**Mean nearest-neighbour distance, work function and surface energy for a set of films with (110) faces**

Listed below are 9 films with (110) faces. For each, the mean nearest-neighbour distance, work function and surface energy were obtained by calculation with PBEsol in Quantum ESPRESSO 7.5.

| crystal | crystal structure | film | mean nearest-neighbour distance (Å) | work function (eV) | surface energy (J/m²) |
|---|---|---|---|---|---|
| Mn2PdPt(110) | Pmmm | 8.9 Å | 2.61 | 4.7 | 1.6 |
| TaNbC2(110) | P4/mmm | 8.9 Å | 2.13 | 3.6 | 1.8 |
| PtRu2(110) | C2/m | 10.4 Å | 2.56 | 4.7 | 3.2 |
| VNi2(110) | Immm | 10.2 Å | 2.43 | 5.0 | 2.6 |
| Nb2WMo2(110) | C2/m | 8.5 Å | 2.61 | 4.2 | 3.2 |
| Al(110) | fcc | 5.7 Å | 2.77 | 4.2 | 1.1 |
| MnAu4(110) | I4/m | 13.7 Å | 2.76 | 5.0 | 1.4 |
| CoNiSi2(110) | P4/mmm | 5.9 Å | 2.34 | 4.9 | 1.0 |
| MoB(110) | I4_1/amd | 6.6 Å | 2.00 | 4.8 | 3.0 |

Within this table, the work function and the surface energy show no clear relation.